The minimum direct gap and electron affinity of 9 sheets that contain selenium were calculated with PBE+rVV10L in VASP and are tabulated below. Before these calculations, the structures were relaxed with PBE+D3(BJ).

| crystal | form | minimum direct gap (eV) | electron affinity (eV) |
|---|---|---|---|
| SrSbSe3 | 2 layers | 1.591 | 4.656 |
| PtSnSe4 | single layer | 1.245 | 4.671 |
| GaSe | 4 layers | 1.108 | 4.157 |
| PtSe2 | turned 180°, Se over Se | 1.021 | 4.545 |
| Sb2Se3 | 2 layers | 0.850 | 4.284 |
| Sn3Se4S2 | single layer | 0.780 | 5.213 |
| As2Se3 | 2 layers | 0.775 | 4.454 |
| Bi2Se3 | 2 layers | 0.510 | 5.120 |
| BiSb3Te4Se2 | 2 layers | 0.445 | 4.482 |

The largest electron affinity, 5.213 eV, belongs to Sn3Se4S2, the smallest, 4.157 eV, to GaSe. The electron affinity of these crystals shows no clear dependence on their minimum direct gap.